# Calculated transverse speed of sound and formation energy of crystals that contain lead

The transverse speed of sound and formation energy of 17 crystals that contain lead are listed below. They were computed with MACE, using MACE-MPA-0.

\begin{tabular}{lrrr}
\hline
crystal & structure & transverse speed of sound (km/s) & formation energy (eV/atom) \\
\hline
PtSnPbC & P3m1 & 1.3 & 0.49 \\
Ag2PbTe3 & Cc & 0.8 & -0.10 \\
BeSnPb2Te4 & P2/m & 1.4 & -0.17 \\
Ge2Pb2Te3Se & Pmmm & 1.9 & -0.24 \\
Y2InPb5 & I4/mmm & 1.2 & -0.31 \\
SnPb2TeS2 & C2/c & 1.7 & -0.42 \\
Pb6Te5Se & P-3m1 & 1.6 & -0.45 \\
Pb5Te4Se & R-3m & 1.6 & -0.46 \\
Zn2PbS3 & P-3m1 & 2.0 & -0.46 \\
SrPbO3 & cubic perovskite & 2.8 & -1.77 \\
Ba4PbO5 & I4/m & 2.3 & -2.30 \\
SiPbB2O6 & R-3 & 3.4 & -2.39 \\
ScNbPb2O6 & Amm2 & 2.4 & -2.41 \\
ZrAl2PbO6 & P4/mmm & 4.0 & -2.61 \\
La2TiPbO6 & R-3 & 2.4 & -2.96 \\
CaHfTiPbO6 & Pm & 2.6 & -2.98 \\
Ba2Hf3PbO9 & P4/mmm & 3.2 & -3.25 \\
\hline
\end{tabular}

The formation energy of PtSnPbC is 0.49 eV/atom, the highest in the table. The formation energy of Ba2Hf3PbO9 is -3.25 eV/atom, the lowest. In most cases, a higher transverse speed of sound goes with a lower formation energy. Compare SiPbB2O6 with La2TiPbO6. The transverse speed of sound is higher for SiPbB2O6 (3.4 km/s) than for La2TiPbO6 (2.4 km/s). Still, the formation energy of SiPbB2O6 is higher, at -2.39 eV/atom against -2.96 eV/atom. The tendency also fails for Ge2Pb2Te3Se and Pb6Te5Se. Of the two, Ge2Pb2Te3Se has the higher transverse speed of sound, 1.9 km/s against 1.6 km/s. Even so, its formation energy of -0.24 eV/atom is higher than the value of -0.45 eV/atom for Pb6Te5Se. The 8 crystals that contain oxygen have a mean formation energy of -2.58 eV/atom. For the others, the mean is -0.24 eV/atom.

Whether each crystal can be made is not settled by such calculations. Some of them exist only on paper.